Calculated elastic constant C44, Debye temperature and Poisson's ratio of crystals that contain arsenic

We report the elastic constant C44, Debye temperature and Poisson's ratio of 14 crystals that contain arsenic, calculated at the PET-MAD-S 1.6 level with UPET. The mean atomic mass requires no calculation, as it is fixed by the chemical formula.

<table>
<tr><th>crystal</th><th>structure</th><th>C44 (GPa)</th><th>elastic Debye temperature (K)</th><th>mean atomic mass (u)</th><th>Poisson's ratio</th></tr>
<tr><td>Lu4As3P</td><td>Pm-3m</td><td>58.60</td><td>327.3</td><td>119.5</td><td>0.189</td></tr>
<tr><td>NaMgAs</td><td>P4/nmm</td><td>17.61</td><td>334.3</td><td>40.7</td><td>0.229</td></tr>
<tr><td>Ga4SbAs3</td><td>P-43m</td><td>48.67</td><td>304.4</td><td>78.2</td><td>0.235</td></tr>
<tr><td>Al2GaAsP2</td><td>I-4m2</td><td>59.12</td><td>436.4</td><td>43.4</td><td>0.246</td></tr>
<tr><td>GaAl3As4</td><td>P-43m</td><td>51.98</td><td>363.9</td><td>56.3</td><td>0.251</td></tr>
<tr><td>KSr2AsBr2</td><td>P-6m2</td><td>16.95</td><td>203.2</td><td>74.8</td><td>0.268</td></tr>
<tr><td>GaInAs2</td><td>P-4m2</td><td>42.36</td><td>272.1</td><td>83.6</td><td>0.269</td></tr>
<tr><td>Al2InBAs4</td><td>P3m1</td><td>33.82</td><td>349.4</td><td>59.9</td><td>0.272</td></tr>
<tr><td>SnAs</td><td>rock salt</td><td>27.95</td><td>266.7</td><td>96.8</td><td>0.277</td></tr>
<tr><td>In5As4P</td><td>I-4m2</td><td>34.12</td><td>235.7</td><td>90.5</td><td>0.310</td></tr>
<tr><td>LuCuHgAs2</td><td>P3m1</td><td>22.51</td><td>212.3</td><td>117.8</td><td>0.311</td></tr>
<tr><td>LuCdCuAs2</td><td>P3m1</td><td>11.57</td><td>216.0</td><td>100.2</td><td>0.332</td></tr>
<tr><td>Cd2AsCl</td><td>P3m1</td><td>6.80</td><td>160.2</td><td>83.8</td><td>0.352</td></tr>
<tr><td>In2BiAs</td><td>P-4m2</td><td>15.37</td><td>166.2</td><td>128.4</td><td>0.353</td></tr>
</table>

On the whole, the data show a positive tendency, with a higher Debye temperature mostly found alongside a higher elastic constant C44. Comparing In5As4P with NaMgAs illustrates a departure from the trend. With an elastic constant C44 of 34.12 GPa against 17.61 GPa, In5As4P might be expected to follow the pattern, yet its Debye temperature of 235.7 K is lower than the 334.3 K found for NaMgAs. Among the 3 crystals that contain aluminium, the mean Debye temperature is 383.2 K. The remaining crystals have a mean of 245.3 K. Despite an almost identical elastic constant C44, at 33.82 GPa for Al2InBAs4 and 34.12 GPa for In5As4P, the two crystals differ markedly in Debye temperature: 349.4 K against 235.7 K.